## The maximum zone-centre phonon frequency without LO shift, bulk modulus and minimum optical phonon frequency of crystals of space group Cmmm that contain iridium

This section collects the maximum zone-centre phonon frequency without LO shift, bulk modulus and minimum optical phonon frequency of 9 crystals of space group Cmmm that contain iridium. Every value was obtained from PET-OMat-S calculations carried out in UPET.

\begin{tabular}{lrrr}
\hline
crystal & max. phonon at Γ, no LO shift (cm⁻¹) & bulk modulus (GPa) & min. optical phonon at Γ (cm⁻¹) \\
\hline
TiNi2IrSi8 & 377.87 & 139.5 & -92.60 \\
Al4NiCuIr2 & 385.02 & 173.2 & 78.15 \\
Al6CuPt3Ir2 & 366.64 & 181.6 & 61.53 \\
Ir3RuSi8 & 365.99 & 182.8 & 66.41 \\
Pd2Ir & 211.76 & 204.3 & 104.90 \\
Ag2Ir3Ru5 & 216.46 & 233.8 & 66.60 \\
VIr3O8 & 723.13 & 234.3 & 165.07 \\
MnIr5 & 222.60 & 240.4 & 105.73 \\
TaIr3O8 & 783.80 & 250.0 & 118.72 \\
\hline
\end{tabular}

The two ends of the range in minimum optical phonon frequency are marked by VIr3O8, with 165.07 cm⁻¹, and by TiNi2IrSi8, with -92.60 cm⁻¹. The minimum optical phonon frequency and the bulk modulus broadly rise together. Where the minimum optical phonon frequency is higher, the bulk modulus is usually higher too. Comparing Al4NiCuIr2 with Ir3RuSi8 shows a departure from the tendency: Al4NiCuIr2 has the higher minimum optical phonon frequency (78.15 cm⁻¹ versus 66.41 cm⁻¹) but the lower bulk modulus (173.2 GPa versus 182.8 GPa). Where the table gives a phonon frequency below zero, this is an imaginary frequency rather than a real one. It tells us that the structure, as given, is not stable. Calculations of this kind do not show whether all of these crystals can actually be made, and some of them exist only on paper.